### Point defects in crystals that contain nitrogen: maximum shift of a host atom and maximum gap near the Fermi level

Here 8 point defects in crystals that contain nitrogen appear with their maximum shift of a host atom and maximum gap near the Fermi level, each computed with PBE using the unnamed plane-wave code.

```
crystal,crystal structure,defect,max. shift of a host atom (Å),max. gap near the Fermi level (eV)
Ge2SiN4,R3m,"N vacancy (site 3 of 4), cell of 27 atoms",0.03,0.76
Si2GeN4,I-42d,"Si vacancy, cell of 27 atoms",0.16,2.30
Ge5SnN8,Pm,"Ge vacancy (site 1 of 5), cell of 27 atoms",0.15,0.61
Y2ScAlN4,R3m,"N vacancy (site 1 of 8), cell of 47 atoms",0.07,0.20
Sc3Al2GaN6,R3,"Sc vacancy, cell of 23 atoms",0.19,1.56
GaN,zinc blende,"H interstitial, cell of 33 atoms",0.20,1.51
Li3N,P6/mmm,"H interstitial, +1% biaxial strain in the (0001) plane, cell of 33 atoms",0.62,0.80
LiSiNO,Pca2_1,"Li interstitial, cell of 33 atoms",0.98,4.52
```

A larger maximum gap near the Fermi level tends to go with a larger maximum shift of a host atom. Compare the Si vacancy in Si2GeN4 with the H interstitial in Li3N: the Si vacancy in Si2GeN4 has the larger maximum gap near the Fermi level (2.30 eV versus 0.80 eV) but the smaller maximum shift of a host atom (0.16 Å versus 0.62 Å). Averaged over the 3 crystals that contain germanium, the maximum shift of a host atom is 0.11 Å. The remaining crystals average 0.41 Å. The N vacancy in Ge2SiN4 shows the smallest maximum shift of a host atom, 0.03 Å, and the Li interstitial in LiSiNO the largest, 0.98 Å.